Calculations with r2SCAN+rVV10 in the unnamed code supply the change in volume per atom, maximum gap near the Fermi level and distance to the site's neighbours of the 9 point defects in crystals that contain yttrium gathered in the following table.

| crystal | crystal structure | defect | change in volume (%) | max. gap near the Fermi level (eV) | mean distance to neighbours (Å) |
|---|---|---|---|---|---|
| YGaO3 | Pnma | Sn-doped, cell of 40 atoms | 3.4 | 4.13 | 2.11 |
| YScInN3 | Imm2 | Sn-doped, cell of 54 atoms | -0.2 | 1.62 | 2.29 |
| YSc4AlN6 | C2 | 16.7% C | 2.4 | 0.27 | 2.29 |
| YSc2Al2N5 | R3m | 6.67% C | 0.8 | 0.57 | 2.31 |
| SrYCuSe3 | Cmcm | Zn-doped, cell of 36 atoms | 0.5 | 1.39 | 2.45 |
| LuYGa2O6 | Imm2 | 8.33% Cl | 11.3 | 3.37 | 2.48 |
| LaYO3 | R32 | Ba-doped, cell of 30 atoms | 2.6 | 4.29 | 2.69 |
| BaYCuS3 | Cmcm | Pb-doped, cell of 36 atoms | 3.2 | 1.29 | 2.71 |
| Y3BiO3 | C2/m | Se-doped, cell of 28 atoms | 4.3 | 0.43 | 2.74 |

Of the crystals listed, Ba-doped LaYO3 has the largest maximum gap near the Fermi level, 4.29 eV, and YSc4AlN6 with 16.7% C the smallest, 0.27 eV. In this table the maximum gap near the Fermi level and the change in volume per atom show no clear relation.